Calculated band gap, ionisation energy and electron affinity for films with (11-20) faces

So what's in the table: 9 films with (11-20) faces, with band gap, ionisation energy and electron affinity for each, worked out using SCAN in VASP. The geometries come from an earlier relaxation with r2SCAN.

| crystal | crystal structure | film | band gap (eV) | ionisation energy (eV) | electron affinity (eV) |
|---|---|---|---|---|---|
| NaLaO2(11-20) | R-3m | 7.2 Å | 2.89 | 3.9 | 1.0 |
| NaBeAs(11-20) | P6_3/mmc | 9.6 Å | 1.91 | 4.8 | 2.8 |
| CdTe(11-20) | wurtzite | 11.5 Å | 1.74 | 5.6 | 3.8 |
| Al4GaAsP4(11-20) | R3m | 7.8 Å | 1.64 | 5.9 | 4.2 |
| Al2GaSb3(11-20) | P3m1 | 4.3 Å | 1.50 | 5.2 | 3.7 |
| Ge(11-20) | P6_3/mmc | 10.0 Å, H-capped | 1.24 | 4.6 | 3.3 |
| HgSe(11-20) | wurtzite | 8.9 Å | 0.97 | 5.6 | 4.7 |
| In2AsP(11-20) | R3m | 6.3 Å | 0.79 | 5.3 | 4.5 |
| KSn2AsBr2(11-20) | P-6m2 | 6.3 Å | 0.34 | 4.5 | 4.2 |

Band gap and electron affinity mostly pull in opposite directions in this table. It doesn't hold for CdTe(11-20) compared with Ge(11-20). Its band gap is larger (1.74 eV against 1.24 eV), yet its electron affinity, at 3.8 eV, is larger than that of Ge(11-20), at 3.3 eV.

HgSe(11-20) and KSn2AsBr2(11-20) don't follow it either: HgSe(11-20) has the larger band gap, 0.97 eV to 0.34 eV for KSn2AsBr2(11-20), but an electron affinity of 4.7 eV, which is larger than the 4.2 eV of KSn2AsBr2(11-20). The largest band gap in the table belongs to NaLaO2(11-20), at 2.89 eV, and the smallest to KSn2AsBr2(11-20), at 0.34 eV.